## Phosphorus vacancies in crystals that contain phosphorus and their calculated defect formation energy, maximum shift of a host atom and outward shift of the neighbours

Listed below are 9 phosphorus vacancies in crystals that contain phosphorus together with their defect formation energy, maximum shift of a host atom and outward shift of the neighbours. These quantities were computed at the PET-MAD-S 1.6 level, and UPET 0.3.1 was used for all calculations.

| crystal | crystal structure | defect | defect formation energy (eV) | max. shift of a host atom (Å) | mean outward shift of neighbours (Å) |
|---|---|---|---|---|---|
| NiMoP2 | P6_3/mmc | P vacancy, cell of 31 atoms | 1.97 | 0.17 | 0.07 |
| WP | I4_1md | P vacancy, cell of 35 atoms | 1.45 | 0.06 | 0.04 |
| Nb2PC | P6_3/mmc | P vacancy, cell of 31 atoms | 2.43 | 0.04 | 0.03 |
| NbP | I4_1md | P vacancy, cell of 35 atoms | 3.85 | 0.05 | 0.00 |
| Cu4SnP10 | R3m | P vacancy (site 4 of 4), cell of 29 atoms | 1.97 | 0.45 | −0.04 |
| Ti2P | P-62m | P vacancy (site 2 of 2), cell of 26 atoms | 3.90 | 0.23 | −0.08 |
| In4SbAs2P | R3m | P vacancy, cell of 31 atoms | 2.69 | 0.63 | −0.22 |
| Na2Re2AsP | P4mm | P vacancy, +3% biaxial strain in the (001) plane, cell of 23 atoms | 3.34 | 0.47 | −0.33 |
| Ga3Sb2P | P3m1 | P vacancy, cell of 23 atoms | 2.63 | 2.30 | −0.60 |

Crystals with a larger maximum shift of a host atom tend to have a smaller outward shift of the neighbours. Contrary to this tendency, the P vacancy in NiMoP2 has a larger maximum shift of a host atom than the P vacancy in Nb2PC (0.17 Å against 0.04 Å), while its outward shift of the neighbours is larger (0.07 Å against 0.03 Å).